For 10 crystals of space group P-43m that contain sulfur, the table gives the mean nearest-neighbour distance and band gap as calculated with WC. The calculations were run in SIESTA.

```
crystal,mean nearest-neighbour distance (Å),band gap (eV)
VCu3S4,2.24,1.053
TaCu3S4,2.33,1.946
Zn4TeS3,2.40,1.276
ZnCd3S4,2.42,1.348
Zn4Te3S,2.49,1.109
Cd4SeS3,2.53,0.988
Cd4Se3S,2.56,0.707
Hg4SeS3,2.58,0.000
Hg4Se3S,2.62,0.000
Hg4Te3S,2.65,0.000
```

The band gap and the mean nearest-neighbour distance mostly move in opposite directions here: when the band gap is larger, the mean nearest-neighbour distance tends to be smaller. Compare ZnCd3S4 and VCu3S4: the band gap is larger for ZnCd3S4 (1.348 eV, against 1.053 eV), but the mean nearest-neighbour distance is larger (2.42 Å, against 2.24 Å). The mean nearest-neighbour distance ranges from 2.24 Å for VCu3S4 to 2.65 Å for Hg4Te3S. With WC, the calculated band gaps tend to come out smaller than the measured values.